Density of states near the Fermi level, maximum atomic spin moment and work function for a set of films with (110) faces

Here we give the density of states near the Fermi level, maximum atomic spin moment and work function of 8 films with (110) faces. The values come from LDA calculations in Quantum ESPRESSO. Before these calculations, all structures had been relaxed with PBE.

```
crystal          crystal structure                    film  DOS within 0.2 eV of the Fermi level (states/eV per atom)  max. spin moment of an atom (μB)  work function (eV)
NiPt(110)                   P4/mmm                   9.6 Å                                                       1.70                             0.829                5.68
Fe2CoAu(110)                  Pmmm                   8.7 Å                                                       1.06                             2.737                5.26
VCrBC(110)                       –  8 Å, Cr at the surface                                                       0.71                             0.004                5.12
MnFeNi4Si2(110)                  –  8 Å, Fe at the surface                                                       0.91                             3.052                5.01
FeNi2(110)                  I4/mmm                   8.9 Å                                                       1.02                             2.949                5.01
MnNi2Si(110)                     –  8 Å, Mn at the surface                                                       0.61                             3.550                4.91
AlFe(110)                CsCl type                  10.2 Å                                                       1.05                             1.821                4.80
MnO(110)                 rock salt                   9.4 Å                                                       0.66                             3.784                3.81
```

The work function and the maximum atomic spin moment tend to move in opposite ways. A larger work function usually comes with a smaller maximum atomic spin moment. Compare MnFeNi4Si2(110) and AlFe(110): work function 5.01 eV and 4.80 eV, maximum atomic spin moment 3.052 μB and 1.821 μB. Here the crystal with the larger work function has the larger maximum atomic spin moment, against the trend. Of the crystals here, 3 contain manganese. For them the mean maximum atomic spin moment is 3.462 μB, against 1.668 μB for the others.